For 7 crystals of space group P6_3mc that contain selenium, the lattice parameter a, formation energy and band gap were obtained from rVV10 calculations in the unnamed plane-wave code and are collected in the following table.

| crystal | a (Å) | formation energy (eV/atom) | band gap (eV) |
|---|---|---|---|
| WTeSe | 3.47 | -0.19 | 0.776 |
| MoTeSe | 3.48 | -0.37 | 0.633 |
| WSe2 | 3.36 | -0.45 | 0.964 |
| GaInSe2 | 3.97 | -0.49 | 0.000 |
| ZnPbSe2 | 4.12 | -0.51 | 0.555 |
| In2SeS | 4.03 | -0.54 | 0.233 |
| ZrTeSe | 3.85 | -0.95 | 0.000 |

A larger lattice parameter a is generally accompanied by a smaller band gap, although the trend is not strict. This tendency does not hold for ZnPbSe2 and ZrTeSe. Although ZnPbSe2 has the larger lattice parameter a of the two (4.12 Å against 3.85 Å), its band gap, 0.555 eV, is larger than that of ZrTeSe, 0.000 eV.

A mean lattice parameter a of 3.60 Å is obtained for the 3 crystals that contain tellurium, and one of 3.87 Å for the remaining crystals. Of all entries, ZnPbSe2 shows the largest lattice parameter a (4.12 Å) and WSe2 the smallest (3.36 Å).